## Films that contain indium: calculated electron affinity, ionisation energy and band gap

The electron affinity, ionisation energy and band gap in this table belong to 9 films that contain indium and result from calculations with PBE in CP2K. The structures come from an earlier relaxation with PBEsol, not with the method used here.

```
crystal	crystal structure	film	electron affinity (eV)	ionisation energy (eV)	band gap (eV)
GaInAsN(11-20)	P3m1	5.6 Å	4.58	5.07	0.495
LiInO2(100)	I4_1/amd	6.5 Å	3.63	5.51	1.880
ScAl3In2N6(10-10)	P31m	14.8 Å	3.64	5.36	1.719
Al2GaInSb4(11-20)	R3m	8.8 Å	4.00	4.71	0.713
Lu3InN4(010)	C2/m	8.3 Å	3.06	3.39	0.325
Li2ScInO4(100)	I-4m2	8.5 Å	2.73	5.36	2.629
AlInO3(100)	C2/m	6.3 Å	4.14	6.79	2.646
AlGaInAs3(010)	Imm2	4.1 Å	3.67	5.08	1.403
ScAlIn2N4(010)	–	8 Å, N at the surface	3.64	4.86	1.223
```

The band gap is largest for AlInO3(100), at 2.646 eV, and smallest for Lu3InN4(010), at 0.325 eV. As the band gap rises, the ionisation energy tends to rise too. The tendency breaks for Al2GaInSb4(11-20) and GaInAsN(11-20). With 0.713 eV against 0.495 eV, the band gap of Al2GaInSb4(11-20) is larger, yet its ionisation energy (4.71 eV) is lower than that of GaInAsN(11-20) (5.07 eV). The mean band gap is 2.385 eV for the 3 crystals that contain oxygen and 0.980 eV for the rest. Compare Li2ScInO4(100) with AlInO3(100). Their band gaps almost match, at 2.629 eV and 2.646 eV, while their ionisation energies differ clearly, at 5.36 eV and 6.79 eV.